**A table of computed band gap and effective hole mass for crystals that contain zinc**

Using PBE in CP2K, we computed the band gap and effective hole mass of 8 crystals that contain zinc. The table summarizes these results. The geometries come from an earlier relaxation with PBEsol. The mean atomic mass is not a computed result. It follows directly from the chemical formula. The band gaps here come from PBE. Such values are usually smaller than measured ones.

```
crystal            band gap (eV)  mean atomic mass (u)  hole mass (mₑ)
ZnSeO3 (Pbca)               4.06                  38.5           2.738
V2ZnO6 (C2)                 2.55                  29.3           2.535
Zn2In2CdO6 (R3m)            0.42                  51.7           0.999
MgZn2CdO4 (P3m1)            0.44                  41.4           0.693
Zn8Cd2TeSeS8 (Pm)           0.63                  60.5           0.324
MgZn3Te4 (Pm)               1.26                  91.4           0.243
ZnCdHgS3 (P3m1)             0.57                  79.1           0.215
Zn5Te3Se2 (R3m)             0.61                  86.8           0.214
```

ZnSeO3 has the largest effective hole mass in the table, at 2.738 mₑ. Zn5Te3Se2 has the smallest, at 0.214 mₑ. In most cases, the crystals with a higher mean atomic mass have a smaller effective hole mass. ZnSeO3 and V2ZnO6 run against this trend. ZnSeO3 has the higher mean atomic mass (38.5 u against 29.3 u). Yet its effective hole mass is larger (2.738 mₑ against 2.535 mₑ). Averaged over the 4 crystals that contain oxygen, the effective hole mass is 1.741 mₑ. The other crystals give a mean of 0.249 mₑ.